**Maximum atomic spin moment, density, degree of spin polarisation near the Fermi level and volume per atom across a set of crystals that contain oxygen**

The workflow computed maximum atomic spin moment, density, degree of spin polarisation near the Fermi level and volume per atom for 6 crystals that contain oxygen. It used RPBE as the method and VASP as the program. The results are collected in the following table.

| crystal | structure | max. spin moment of an atom (μB) | density (g/cm³) | degree of spin polarisation (%) | volume per atom (Å³) |
|---|---|---|---|---|---|
| VO2 | rutile | 1.1 | 4.475 | 99 | 10.260 |
| Ti2FeRuO6 | R3 | 3.6 | 5.356 | 99 | 10.809 |
| VO2 | P4_2/mnm | 1.1 | 4.491 | 99 | 10.221 |
| HfRuSn2O6 | P4/mmm | 1.2 | 7.490 | 34 | 13.589 |
| FeRuBi2O6 | R3 | 3.7 | 8.368 | 31 | 13.312 |
| CdCu2O3 | P3m1 | 0.5 | 5.741 | 43 | 13.859 |

The degree of spin polarisation near the Fermi level and the density mostly move in opposite directions. Where the degree of spin polarisation near the Fermi level is higher, the density is usually lower. The density is highest for FeRuBi2O6 (8.368 g/cm³) and lowest for VO2 (rutile) (4.475 g/cm³).